**Crystals that contain arsenic: computed band gap and volume per atom**

We calculate the band gap and volume per atom of 6 crystals that contain arsenic with RPBE, using VASP, and collect the results in the table below.

| crystal | band gap (eV) | volume per atom (Å³) |
|---|---|---|
| In2SbAs (R3m) | 0.000 | 34.219 |
| In2AsP (P-4m2) | 0.000 | 28.901 |
| Ga2SbAs (R3m) | 0.000 | 27.745 |
| Al2SbAs (R3m) | 0.378 | 27.443 |
| Al2BAs3 (I-4m2) | 0.837 | 20.620 |
| B2SbAs (R3m) | 0.767 | 16.531 |

- The table shows a tendency for the band gap to decrease as the volume per atom increases.
- A case that does not fit is the comparison of Al2BAs3 (volume per atom 20.620 Å³, band gap 0.837 eV) with B2SbAs (volume per atom 16.531 Å³, band gap 0.767 eV), where the larger volume per atom is accompanied by a larger band gap.
- Ga2SbAs and Al2SbAs have nearly the same volume per atom (27.745 Å³ and 27.443 Å³), but clearly different values of the band gap (0.000 eV and 0.378 eV).